For 6 crystals that contain palladium, the density of states near the Fermi level and Fermi velocity were calculated with PBE using GPAW with local orbitals, and the results are given below. The mean atomic mass in the table is not a calculated result but follows directly from the formula.

```
crystal  structure  mean atomic mass (u)  DOS within 0.2 eV of the Fermi level (states/eV per atom)  mean Fermi velocity (×10⁵ m/s)
Li2AlPd      F-43m                 36.82                                                        0.4                             8.5
Co3Pd        P-6m2                 70.80                                                        1.0                             2.9
CuPd2Sn       P3m1                 98.77                                                        0.5                             5.7
Pd2TeSe      P-6m2                104.85                                                        0.6                             5.0
AuPdSn2      P-3m1                135.20                                                        0.4                             9.6
PdPtSbI       P3m1                137.54                                                        0.4                             5.1
```

The density of states near the Fermi level and the Fermi velocity tend to move in opposite directions: a higher density of states near the Fermi level usually goes with a lower Fermi velocity. An exception is CuPd2Sn, whose density of states near the Fermi level of 0.5 states/eV per atom is higher than that of PdPtSbI (0.4 states/eV per atom), while its Fermi velocity, 5.7 ×10⁵ m/s, is higher than that of PdPtSbI, 5.1 ×10⁵ m/s.